The table below lists the density, mean nearest-neighbour distance and density of states at the Fermi level of 11 crystals of space group Cmmm, calculated at the r2SCAN level with the unnamed plane-wave code. The mean atomic mass requires no calculation, as it is fixed by the chemical formula.

| crystal | density (g/cm³) | mean nearest-neighbour distance (Å) | DOS at the Fermi level (states/eV per atom) | mean atomic mass (u) |
|---|---|---|---|---|
| WMoO4 | 8.68 | 1.963 | 0.281 | 57.3 |
| YGa3N4 | 6.82 | 2.128 | 0.009 | 44.3 |
| NbPSe4 | 5.24 | 2.543 | 0.393 | 73.3 |
| Fe5Co3Ni2 | 8.31 | 2.443 | 0.863 | 57.3 |
| NbAsSe4 | 5.42 | 2.582 | 0.261 | 80.6 |
| NbMo | 9.41 | 2.768 | 0.585 | 94.4 |
| NbBiSe4 | 6.07 | 2.622 | 0.201 | 103.0 |
| TaMo | 13.78 | 2.743 | 0.701 | 138.4 |
| TiTa | 10.84 | 2.823 | 1.678 | 114.4 |
| TaW | 18.05 | 2.774 | 0.727 | 182.4 |
| TaNb | 12.59 | 2.862 | 1.336 | 136.9 |

A larger mean nearest-neighbour distance is mostly found in crystals whose density of states at the Fermi level is also higher. For Fe5Co3Ni2 and NbMo the tendency does not hold. With 0.863 states/eV per atom, the density of states at the Fermi level of Fe5Co3Ni2 is higher than the 0.585 states/eV per atom of NbMo, yet its mean nearest-neighbour distance, 2.443 Å, is smaller than 2.768 Å. Averaged over the 4 crystals that contain tantalum, the density of states at the Fermi level is 1.111 states/eV per atom, compared with 0.370 states/eV per atom for the others.